The following table holds calculated mean nearest-neighbour distance and electron affinity for 7 sheets that contain tellurium. VASP was used with r2SCAN+D4 for all of them.

\begin{tabular}{lrrr}
\hline
crystal & form & mean nearest-neighbour distance (Å) & electron affinity (eV) \\
\hline
Sb2Te3 & single layer & 3.03 & 4.18 \\
InTe & turned 180°, Te over Te & 2.82 & 3.83 \\
Bi2Sb2Te3Se3 & 2 layers & 2.90 & 4.61 \\
Sb2TeSe2 & 3 layers & 2.87 & 4.67 \\
Bi2Te3 & 2 layers & 3.10 & 4.40 \\
Sb2Te2Se & single layer & 2.98 & 4.24 \\
BiSbTe3 & 2 layers & 3.06 & 4.39 \\
\hline
\end{tabular}

Sort the crystals by electron affinity. The mean nearest-neighbour distance then follows no clear trend.